Calculated lattice parameter a and band gap for crystals of space group P6_3mc

For 8 crystals of space group P6_3mc, lattice parameter a and band gap as calculated with rVV10 using Quantum ESPRESSO. Mean atomic mass comes from the formula alone.

```json
[
  {"crystal": "MgS", "a (Å)": 4.0265, "band gap (eV)": 3.26, "mean atomic mass (u)": 28.2},
  {"crystal": "ZnS", "a (Å)": 3.8579, "band gap (eV)": 1.82, "mean atomic mass (u)": 48.7},
  {"crystal": "MoS2", "a (Å)": 3.2427, "band gap (eV)": 0.00, "mean atomic mass (u)": 53.4},
  {"crystal": "SnS2", "a (Å)": 3.7392, "band gap (eV)": 0.82, "mean atomic mass (u)": 60.9},
  {"crystal": "WS2", "a (Å)": 3.2550, "band gap (eV)": 0.00, "mean atomic mass (u)": 82.7},
  {"crystal": "PbCl2", "a (Å)": 4.7935, "band gap (eV)": 3.38, "mean atomic mass (u)": 92.7},
  {"crystal": "HgS", "a (Å)": 4.2585, "band gap (eV)": 0.00, "mean atomic mass (u)": 116.3},
  {"crystal": "PbI2", "a (Å)": 4.5983, "band gap (eV)": 1.98, "mean atomic mass (u)": 153.7}
]
```

PbCl2 tops the table in lattice parameter a with 4.7935 Å, and MoS2 comes last with 3.2427 Å. Where band gap is larger, lattice parameter a is mostly larger as well. An exception is ZnS: its band gap is larger than that of HgS (1.82 eV against 0.00 eV), yet its lattice parameter a is smaller (3.8579 Å against 4.2585 Å).